**Mean nearest-neighbour distance, Fermi velocity and formation energy of crystals of space group P3m1 that contain phosphorus**

The mean nearest-neighbour distance, Fermi velocity and formation energy in this table came from PBEsol calculations run in VASP, one for each of the 7 crystals of space group P3m1 that contain phosphorus.

| crystal | mean nearest-neighbour distance (Å) | mean Fermi velocity (×10⁵ m/s) | formation energy (eV/atom) |
|---|---|---|---|
| Ni2PI | 2.23 | 2.596 | −0.08 |
| Ni2PF | 1.98 | 1.858 | −0.59 |
| NbAlPC | 2.11 | 5.348 | −0.09 |
| FeMoAsP | 2.32 | 2.830 | −0.43 |
| MnCrBiP | 2.46 | 2.792 | 0.03 |
| FeMoBiP | 2.42 | 2.223 | −0.03 |
| CaGeP2 | 2.39 | 1.953 | −0.19 |

Crystals whose formation energy was higher usually had a mean nearest-neighbour distance that was larger as well, with some exceptions. One exception was Ni2PI against CaGeP2. Ni2PI had the higher formation energy (−0.08 eV/atom against −0.19 eV/atom), yet its mean nearest-neighbour distance was smaller, 2.23 Å against 2.39 Å.

Another case like that was NbAlPC versus FeMoAsP. The formation energy of NbAlPC came out at −0.09 eV/atom and that of FeMoAsP at −0.43 eV/atom, so NbAlPC was ahead there, but the mean nearest-neighbour distance of NbAlPC was smaller at 2.11 Å, compared with 2.32 Å for FeMoAsP. Looking down the formation energy column, MnCrBiP came out on top with 0.03 eV/atom, while Ni2PF was at the other end with −0.59 eV/atom.